Calculations with PET-OMAD-S, carried out in UPET 0.3.1, gave the density and lattice parameter a of 12 crystals of space group Fmm2 that contain phosphorus shown in the table. The mean atomic mass was not calculated but followed directly from the formula of each crystal.

\begin{tabular}{lrrr}
\hline
crystal & mean atomic mass (u) & density (g/cm³) & a (Å) \\
\hline
Cs2Ni3P2I2 & 84.18 & 4.922 & 6.300 \\
Rb2Zr2Au2PN3 & 82.03 & 5.462 & 7.098 \\
Cs2Zr2Au2PN3 & 91.52 & 5.818 & 7.145 \\
Al3GaAs2P2 & 45.31 & 3.487 & 7.874 \\
Ga2In2AsP3 & 67.12 & 4.780 & 8.039 \\
Al2In2AsP3 & 56.43 & 4.009 & 8.066 \\
Zn4Cd2Hg2P4Br3Cl & 80.41 & 5.259 & 8.144 \\
Al2In2As3P & 67.42 & 4.533 & 8.216 \\
In8AsP7 & 75.64 & 4.879 & 8.354 \\
Na3As2PBr2 & 51.20 & 2.921 & 8.601 \\
Na3As2PI2 & 62.95 & 3.251 & 8.654 \\
Na3As2PCl2 & 40.09 & 2.776 & 9.114 \\
\hline
\end{tabular}

The lattice parameter a ranged from 6.300 Å for Cs2Ni3P2I2 to 9.114 Å for Na3As2PCl2. Crystals with a larger lattice parameter a generally had a lower density, although the trend was not strict. For In8AsP7 and Al3GaAs2P2, the relation was reversed: In8AsP7 had the larger lattice parameter a (8.354 Å, compared with 7.874 Å), yet its density (4.879 g/cm³) was higher than that of Al3GaAs2P2 (3.487 g/cm³). Another exception concerned Cs2Zr2Au2PN3 and Cs2Ni3P2I2. The lattice parameter a of Cs2Zr2Au2PN3, 7.145 Å, was larger than the 6.300 Å of Cs2Ni3P2I2, whereas its density, 5.818 g/cm³, was higher than the 4.922 g/cm³ found for Cs2Ni3P2I2. Averaged over the 8 crystals that contain arsenic, the lattice parameter a was 8.365 Å, whereas the average over the rest was 7.172 Å.